### Surface energy, mean nearest-neighbour distance and density of states near the Fermi level across a set of films that contain aluminium

The table below lists the surface energy, mean nearest-neighbour distance and density of states near the Fermi level of 9 films that contain aluminium. All values were calculated with LDA in the unnamed code.

```json
[
  {"crystal": "AlCu(010)", "crystal structure": "C2/m", "film": "4.0 Å", "surface energy (J/m²)": 1.532, "mean nearest-neighbour distance (Å)": 2.45, "DOS within 0.2 eV of the Fermi level (states/eV per atom)": 0.424},
  {"crystal": "Al2CoCu(010)", "crystal structure": "Cmmm", "film": "14.0 Å", "surface energy (J/m²)": 2.240, "mean nearest-neighbour distance (Å)": 2.38, "DOS within 0.2 eV of the Fermi level (states/eV per atom)": 0.709},
  {"crystal": "TiAlO3(11-20)", "crystal structure": "R3c", "film": "9.8 Å", "surface energy (J/m²)": 1.800, "mean nearest-neighbour distance (Å)": 1.85, "DOS within 0.2 eV of the Fermi level (states/eV per atom)": 0.448},
  {"crystal": "Al6CuIrMo(100)", "crystal structure": "I4mm", "film": "6.0 Å", "surface energy (J/m²)": 1.591, "mean nearest-neighbour distance (Å)": 2.47, "DOS within 0.2 eV of the Fermi level (states/eV per atom)": 0.550},
  {"crystal": "Al5Ag(001)", "crystal structure": "P2/m", "film": "6.9 Å", "surface energy (J/m²)": 0.960, "mean nearest-neighbour distance (Å)": 2.81, "DOS within 0.2 eV of the Fermi level (states/eV per atom)": 0.507},
  {"crystal": "AlGaBiAs(11-20)", "crystal structure": "R3m", "film": "6.3 Å", "surface energy (J/m²)": 0.573, "mean nearest-neighbour distance (Å)": 2.51, "DOS within 0.2 eV of the Fermi level (states/eV per atom)": 0.183},
  {"crystal": "HfAl3(100)", "crystal structure": "I4/mmm", "film": "5.9 Å", "surface energy (J/m²)": 1.967, "mean nearest-neighbour distance (Å)": 2.78, "DOS within 0.2 eV of the Fermi level (states/eV per atom)": 0.642},
  {"crystal": "Al2CoNi(110)", "crystal structure": "P4/mmm", "film": "5.9 Å", "surface energy (J/m²)": 2.167, "mean nearest-neighbour distance (Å)": 2.39, "DOS within 0.2 eV of the Fermi level (states/eV per atom)": 0.596},
  {"crystal": "Al3GaIn2As6(100)", "crystal structure": "C2/m", "film": "6.8 Å", "surface energy (J/m²)": 0.659, "mean nearest-neighbour distance (Å)": 2.54, "DOS within 0.2 eV of the Fermi level (states/eV per atom)": 0.276}
]
```

Among these crystals, the density of states near the Fermi level is highest for Al2CoCu(010), where it reaches 0.709 states/eV per atom. It is lowest for AlGaBiAs(11-20), at 0.183 states/eV per atom. The surface energy and the density of states near the Fermi level tend to go together here. In most cases, a crystal whose surface energy is higher also has a density of states near the Fermi level that is higher, although there can be exceptions. One exception is given by AlCu(010) and Al5Ag(001), with values of surface energy of 1.532 J/m² and 0.960 J/m² and values of density of states near the Fermi level of 0.424 states/eV per atom and 0.507 states/eV per atom. Here the crystal with the higher surface energy, AlCu(010), has the lower density of states near the Fermi level.